### Calculated ionisation energy, band gap and electron affinity of sheets that contain tellurium

In this exercise we examine 7 sheets that contain tellurium. The table reports their ionisation energy, band gap and electron affinity, each calculated with HSE06 as implemented in VASP 6.6.1. It should be mentioned that the crystal structures had been relaxed with r2SCAN+D3(BJ) before these values were calculated.

```
crystal	form	ionisation energy (eV)	band gap (eV)	electron affinity (eV)
Sb2TeSe2	turned 180°, Se over Se	5.65	1.06	4.59
Bi2Te2S	2 layers	5.57	1.08	4.49
MnBi2Te4	2 layers	5.10	1.23	3.88
WMoTeSe3	2 layers	4.96	1.44	3.52
ThTe3	single layer	5.96	1.47	4.48
MoTeSe	3 layers	5.24	1.48	3.76
InTe	parallel, Te over Te	5.59	1.86	3.73
```

On the whole, crystals with a larger electron affinity have a smaller band gap. The tendency does not hold in every case. Compare MoTeSe and WMoTeSe3: the former has the larger electron affinity (3.76 eV against 3.52 eV), but its band gap is larger (1.48 eV against 1.44 eV). With electron affinities of 4.49 eV and 4.48 eV, Bi2Te2S and ThTe3 are almost alike in this respect, yet the band gap is 1.08 eV for the one and 1.47 eV for the other.